Values of elastic constant C44, elastic constant C12 and formation energy were calculated for 12 crystals of space group P-3m1 that contain aluminium using PET-OMat-S in UPET 0.3.1 and are tabulated here.

| crystal | C44 (GPa) | C12 (GPa) | formation energy (eV/atom) |
|---|---|---|---|
| Ti3Al2W3C4 | 143 | 120.3 | −0.501 |
| Hf8Al4CN3 | 103 | 71.1 | −1.012 |
| Al6Ni2Ru | 33 | 88.1 | −0.395 |
| YbAl2Sb2 | 33 | 74.9 | −0.201 |
| Ta5AlC6 | 161 | 175.3 | −0.480 |
| Hf3Al2W3C4 | 142 | 109.2 | −0.458 |
| Zn2Al3 | 2 | 77.1 | 0.122 |
| Al6Co2CuIr3 | 49 | 145.8 | −0.715 |
| Al6Cu2Pt | 37 | 74.1 | −0.421 |
| Zr3Al2W3C4 | 133 | 102.0 | −0.433 |
| Al2PdSi2 | 43 | 67.8 | −0.074 |
| AlIn2N3 | 101 | 125.8 | −0.120 |

The formation energy ranges from −1.012 eV/atom for Hf8Al4CN3 to 0.122 eV/atom for Zn2Al3. Ranked by formation energy, the crystals largely fall in the reverse order in elastic constant C44, but the match is not exact. Compare Ta5AlC6 and Hf8Al4CN3: the formation energy is −0.480 eV/atom for Ta5AlC6 and −1.012 eV/atom for Hf8Al4CN3, so Ta5AlC6 has the higher formation energy. Its elastic constant C44 is nevertheless higher, at 161 GPa against 103 GPa. The group series Ti3Al2W3C4 −0.501 eV/atom, Zr3Al2W3C4 −0.433 eV/atom, Hf3Al2W3C4 −0.458 eV/atom shows no monotonic trend in the formation energy. A mean formation energy of −0.577 eV/atom is found for the 5 crystals that contain carbon. The other crystals average −0.258 eV/atom.